**Calculated densities of states near the Fermi level for crystals that contain magnesium**

We calculate the densities of states near the Fermi level of 17 crystals that contain magnesium with PBE in Quantum ESPRESSO and collect the values in the table below. The formula alone fixes the mean atomic mass, so it is not a calculated result.

```
crystal             mean atomic mass (u)  DOS within 0.2 eV of the Fermi level (states/eV per atom)
Mg2InN (Cmcm)                         44                                                      0.156
MgCd2Ag4Sn (R-3m)                    100                                                      0.266
Mg2Ag5 (C2/m)                         84                                                      0.268
MgAu3 (Cu3Au type)                   154                                                      0.325
MgGeBiP (R3m)                         84                                                      0.374
MgAl2 (Cmmm)                          26                                                      0.392
MgCu2SiS4 (P-3m1)                     38                                                      0.428
MgOsO3 (R-3)                          53                                                      0.438
Mg3Cu3Bi4 (P-43m)                    110                                                      0.442
Mg2NiAu (P4/mmm)                      76                                                      0.456
Li2MgSiO4 (P-3m1)                     16                                                      0.465
La2MgCrO6 (R-3)                       45                                                      0.541
MgGeSbP (R3m)                         62                                                      0.585
MgNi3Si (Pm-3m)                       46                                                      0.588
Sr2MgReS6 (Fm-3m)                     58                                                      0.673
Sr2MgIrO6 (Fm-3m)                     49                                                      0.687
Sr2MgReSe6 (Fm-3m)                    86                                                      0.784
```

Mg2InN shows the lowest density of states near the Fermi level, 0.156 states/eV per atom, and Sr2MgReSe6 the highest, 0.784 states/eV per atom. Knowing the density of states near the Fermi level tells us little about the mean atomic mass here. Of the crystals, 3 contain strontium. Their mean density of states near the Fermi level is 0.715 states/eV per atom, compared with 0.409 states/eV per atom for the rest. Compare Mg2NiAu and Li2MgSiO4: similar densities of states near the Fermi level (0.456 states/eV per atom, 0.465 states/eV per atom), clearly different mean atomic masses (76 u, 16 u).